# Calculated Poisson's ratio and mean nearest-neighbour distance of crystals that contain gallium

The values of Poisson's ratio and mean nearest-neighbour distance in this table are calculated, not measured. They come from PET-OMAD-S+D3(BJ) runs in UPET for 14 crystals that contain gallium. Mean atomic masses are taken from the formulas. Some of these crystals exist only on paper. The calculations do not tell which of them can be made.

```json
[
  {"crystal": "Zn3GaBN4 (Cc)", "mean atomic mass (u)": 37, "Poisson's ratio": 0.354, "mean nearest-neighbour distance (Å)": 1.745},
  {"crystal": "Zn6AlGa2BN8 (P1)", "mean atomic mass (u)": 38, "Poisson's ratio": 0.368, "mean nearest-neighbour distance (Å)": 1.792},
  {"crystal": "GaBAsN (P-6m2)", "mean atomic mass (u)": 42, "Poisson's ratio": 0.311, "mean nearest-neighbour distance (Å)": 1.891},
  {"crystal": "ScAl4GaN6 (Cm)", "mean atomic mass (u)": 26, "Poisson's ratio": 0.299, "mean nearest-neighbour distance (Å)": 1.898},
  {"crystal": "YAl4GaN6 (Cm)", "mean atomic mass (u)": 29, "Poisson's ratio": 0.331, "mean nearest-neighbour distance (Å)": 1.908},
  {"crystal": "ScAl4GaIn2N8 (Cm)", "mean atomic mass (u)": 35, "Poisson's ratio": 0.313, "mean nearest-neighbour distance (Å)": 1.925},
  {"crystal": "Al5GaP4N2 (Cm)", "mean atomic mass (u)": 30, "Poisson's ratio": 0.290, "mean nearest-neighbour distance (Å)": 2.082},
  {"crystal": "YSc2GaN4 (Cmmm)", "mean atomic mass (u)": 38, "Poisson's ratio": 0.249, "mean nearest-neighbour distance (Å)": 2.200},
  {"crystal": "AlGa2As2N (I-4m2)", "mean atomic mass (u)": 55, "Poisson's ratio": 0.305, "mean nearest-neighbour distance (Å)": 2.225},
  {"crystal": "Ga5In2P7 (R3m)", "mean atomic mass (u)": 57, "Poisson's ratio": 0.291, "mean nearest-neighbour distance (Å)": 2.356},
  {"crystal": "Ga5As3P2 (Imm2)", "mean atomic mass (u)": 64, "Poisson's ratio": 0.273, "mean nearest-neighbour distance (Å)": 2.360},
  {"crystal": "Ga6As5P (P3m1)", "mean atomic mass (u)": 69, "Poisson's ratio": 0.269, "mean nearest-neighbour distance (Å)": 2.399},
  {"crystal": "GaInAsP (Pmm2)", "mean atomic mass (u)": 73, "Poisson's ratio": 0.301, "mean nearest-neighbour distance (Å)": 2.424},
  {"crystal": "AlGa2Sb3 (C222_1)", "mean atomic mass (u)": 89, "Poisson's ratio": 0.285, "mean nearest-neighbour distance (Å)": 2.618}
]
```

The Poisson's ratio ranges from 0.249 for YSc2GaN4 to 0.368 for Zn6AlGa2BN8. In this table, the mean nearest-neighbour distance tends to be smaller where the Poisson's ratio is higher. GaInAsP has a higher Poisson's ratio than YSc2GaN4, at 0.301 against 0.249. Yet its mean nearest-neighbour distance is larger, at 2.424 Å against 2.200 Å.